**Basal-plane lattice thermal conductivity at 300 K, maximum zone-centre phonon frequency without LO shift, minimum optical phonon frequency and lattice parameter a for a set of crystals of space group P3m1**

Below are basal-plane lattice thermal conductivity at 300 K, maximum zone-centre phonon frequency without LO shift, minimum optical phonon frequency and lattice parameter a for 10 crystals of space group P3m1, as obtained from calculations with r2SCAN in VASP.

| crystal | basal-plane lattice thermal conductivity at 300 K (W/(m K)) | max. phonon at Γ, no LO shift (cm⁻¹) | min. optical phonon at Γ (cm⁻¹) | a (Å) |
|---|---|---|---|---|
| GaB2SbAs2 | 57.53 | 635.0 | 71 | 3.707 |
| In2SbAs | 12.28 | 203.9 | 35 | 4.468 |
| Mg2SeS | 21.80 | 335.7 | 76 | 4.117 |
| MgCd2O3 | 15.72 | 596.4 | 39 | 3.440 |
| AlIn2As3 | 21.36 | 357.7 | 45 | 4.214 |
| Ga2InSbAs2 | 12.45 | 244.9 | 36 | 4.214 |
| CaMg2AsP | 6.83 | 312.0 | 138 | 4.286 |
| AlGa2Sb2P | 24.36 | 359.9 | 44 | 4.193 |
| Mg2TeSe | 13.26 | 296.0 | 51 | 4.391 |
| BaMg2AsP | 6.00 | 303.8 | 94 | 4.421 |

The highest basal-plane lattice thermal conductivity at 300 K in the table belongs to GaB2SbAs2 (57.53 W/(m K)), the lowest to BaMg2AsP (6.00 W/(m K)). A larger lattice parameter a mostly goes with a lower basal-plane lattice thermal conductivity at 300 K in this table.

The tendency does not hold for AlGa2Sb2P compared with MgCd2O3. With lattice parameter a values of 4.193 Å and 3.440 Å, their basal-plane lattice thermal conductivities at 300 K are 24.36 W/(m K) and 15.72 W/(m K), so the basal-plane lattice thermal conductivity at 300 K of AlGa2Sb2P is higher. The 3 crystals that contain gallium have a mean basal-plane lattice thermal conductivity at 300 K of 31.45 W/(m K). For the others the mean is 13.89 W/(m K).